Calculated band gaps of crystals that contain thallium

The table lists the band gaps of 8 crystals that contain thallium, calculated with rSCAN in GPAW 26.7.0. The crystal structures had been relaxed with PBEsol before these calculations. The mean atomic masses were derived from the formulas alone.

```
crystal	structure	band gap (eV)	mean atomic mass (u)
AlTlF4	P4/mmm	4.644	51.2
Rb2ScTlCl6	Fm-3m	3.513	63.3
AlGaTlP3	Imm2	1.301	65.7
InTlSe2	I4/mcm	0.788	119.3
InTl2BiF6	Fm-3m	0.361	84.7
Tl2GeSnCl6	P4/mmm	0.000	81.3
CaTl	CsCl type	0.000	122.2
TlCuSe2	I-42d	0.000	106.5
```

In general, the band gap was smaller where the mean atomic mass was higher. InTlSe2 and Tl2GeSnCl6 went against this tendency. InTlSe2 had the higher mean atomic mass (119.3 u against 81.3 u), yet its band gap (0.788 eV) was larger than that of Tl2GeSnCl6 (0.000 eV).